Calculated density of states near the Fermi level, distance to the site's neighbours and change in volume per atom of bismuth-doped crystals

For this numerical experiment the density of states near the Fermi level, distance to the site's neighbours and change in volume per atom of 17 bismuth-doped crystals were calculated with PBE, using VASP, and the results are collected in the following table.

```
crystal    crystal structure                      defect  DOS within 0.4 eV of the Fermi level (states/eV per atom)  mean distance to neighbours (Å)  change in volume (%)
CaZn2Sb2               P-3m1  Bi-doped, cell of 30 atoms                                                      0.156                            3.213                 0.785
TaNbVN3                   R3  Bi-doped, cell of 24 atoms                                                      0.203                            2.406                 3.957
ZrAs2                   Pnma  Bi-doped, cell of 24 atoms                                                      0.211                            2.996                 2.369
CaSi2              CdI2 type  Bi-doped, cell of 27 atoms                                                      0.227                            2.707                 3.684
HfN                rock salt  Bi-doped, cell of 32 atoms                                                      0.302                            2.382                 2.756
HfNbCN                   R3m  Bi-doped, cell of 28 atoms                                                      0.305                            2.406                 3.655
MgAgSb                P4/nmm  Bi-doped, cell of 24 atoms                                                      0.319                            3.116                 0.761
TaNbC2                 P-3m1  Bi-doped, cell of 32 atoms                                                      0.346                            2.341                 2.850
ZrTi2N3                 Immm  Bi-doped, cell of 30 atoms                                                      0.402                            2.366                 4.633
HfTi2NbN4               P3m1  Bi-doped, cell of 32 atoms                                                      0.411                            2.368                 4.250
WMo3N4                 P-3m1  Bi-doped, cell of 32 atoms                                                      0.413                            2.442                 3.572
MoP                  WC type  Bi-doped, cell of 36 atoms                                                      0.425                            2.657                 2.775
AuSb2                   Pa-3  Bi-doped, cell of 24 atoms                                                      0.431                            2.922                 0.708
MoN                 P6_3/mmc  Bi-doped, cell of 32 atoms                                                      0.434                            2.437                 3.822
TiNb2MoN4              P-6m2  Bi-doped, cell of 32 atoms                                                      0.539                            2.389                 3.945
PdSe2                   Pa-3  Bi-doped, cell of 24 atoms                                                      0.549                            2.742                 1.662
Mn2As                 P4/nmm  Bi-doped, cell of 24 atoms                                                      0.715                            2.743                 3.620
```

The density of states near the Fermi level of Bi-doped Mn2As, 0.715 states/eV per atom, is the highest in the set, whereas that of Bi-doped CaZn2Sb2, 0.156 states/eV per atom, is the lowest. Comparing the distance to the site's neighbours with the density of states near the Fermi level, we find no consistent pattern in these data. Bi-doped HfNbCN and Bi-doped TiNb2MoN4 have nearly the same distance to the site's neighbours, 2.406 Å and 2.389 Å, but clearly different values of density of states near the Fermi level, namely 0.305 states/eV per atom and 0.539 states/eV per atom.